For 14 crystals of two elements, the minimum direct gaps were calculated in VASP at the HSEsol level and are listed below. Prior to the calculations, each structure was relaxed with r2SCAN. Mean atomic masses were derived from the formulas, not obtained from the calculations.

| crystal | mean atomic mass (u) | minimum direct gap (eV) |
|---|---|---|
| Sn3P4 (P-43m) | 68.58 | 1.5 |
| Ga2O3 (R3m) | 37.49 | 3.7 |
| In3Ru (P4_2/mnm) | 111.38 | 1.1 |
| Ga2O3 (C2/m) | 37.49 | 4.1 |
| GaN (rock salt) | 41.87 | 4.1 |
| PtAs2 (Pa-3) | 114.97 | 1.4 |
| FeSi (P2_13) | 41.97 | 1.5 |
| NaSb (P2_1/c) | 72.38 | 1.1 |
| SiSn (P-6m2) | 73.40 | 0.6 |
| InN (rock salt) | 64.41 | 1.8 |
| CoAs2 (P2_1/c) | 69.59 | 0.4 |
| Ga2O3 (R-3c) | 37.49 | 4.8 |
| TiO2 (P6_222) | 26.62 | 5.0 |
| SiO2 (rutile) | 20.03 | 7.6 |

Of all entries, SiO2 has the largest minimum direct gap at 7.6 eV, while CoAs2 has the smallest at 0.4 eV. By and large, mean atomic mass decreases as minimum direct gap increases across these crystals. Compare PtAs2 with CoAs2. The minimum direct gap of PtAs2 is larger (1.4 eV against 0.4 eV), yet its mean atomic mass (114.97 u) is higher than that of CoAs2 (69.59 u). Mean minimum direct gap: 5.0 eV for the 5 crystals that contain oxygen, 1.5 eV for all others.